**Calculated densities of states at the Fermi level of crystals that contain hafnium**

Calculations with PBE in GPAW gave the densities of states at the Fermi level shown below for 13 crystals that contain hafnium. Mean atomic mass is derived from the formula, not from the calculations.

```json
[
  {"crystal": "HfTa3N4", "structure": "P4/mmm", "DOS at the Fermi level (states/eV per atom)": 0.40, "mean atomic mass (u)": 97},
  {"crystal": "HfTi2CN2", "structure": "I4/mmm", "DOS at the Fermi level (states/eV per atom)": 0.39, "mean atomic mass (u)": 52},
  {"crystal": "HfTiN2", "structure": "P-6m2", "DOS at the Fermi level (states/eV per atom)": 0.31, "mean atomic mass (u)": 64},
  {"crystal": "ZrHfCu2", "structure": "Pmma", "DOS at the Fermi level (states/eV per atom)": 0.90, "mean atomic mass (u)": 99},
  {"crystal": "HfMoN2", "structure": "P-3m1", "DOS at the Fermi level (states/eV per atom)": 0.24, "mean atomic mass (u)": 76},
  {"crystal": "HfAlW", "structure": "P-6m2", "DOS at the Fermi level (states/eV per atom)": 0.43, "mean atomic mass (u)": 130},
  {"crystal": "Zr2HfCN2", "structure": "I4/mmm", "DOS at the Fermi level (states/eV per atom)": 0.27, "mean atomic mass (u)": 67},
  {"crystal": "HfTiN2", "structure": "P-3m1", "DOS at the Fermi level (states/eV per atom)": 0.42, "mean atomic mass (u)": 64},
  {"crystal": "HfTiTe4", "structure": "P-4m2", "DOS at the Fermi level (states/eV per atom)": 0.15, "mean atomic mass (u)": 123},
  {"crystal": "HfMo3N4", "structure": "P4/mmm", "DOS at the Fermi level (states/eV per atom)": 0.67, "mean atomic mass (u)": 65},
  {"crystal": "HfVSi2", "structure": "Cmmm", "DOS at the Fermi level (states/eV per atom)": 0.53, "mean atomic mass (u)": 71},
  {"crystal": "Hf3NbC4", "structure": "Pm-3m", "DOS at the Fermi level (states/eV per atom)": 0.21, "mean atomic mass (u)": 85},
  {"crystal": "HfSi2", "structure": "Fddd", "DOS at the Fermi level (states/eV per atom)": 0.31, "mean atomic mass (u)": 78}
]
```

The density of states at the Fermi level ranges from 0.15 states/eV per atom for HfTiTe4 to 0.90 states/eV per atom for ZrHfCu2. The density of states at the Fermi level does not follow the mean atomic mass in any clear way here.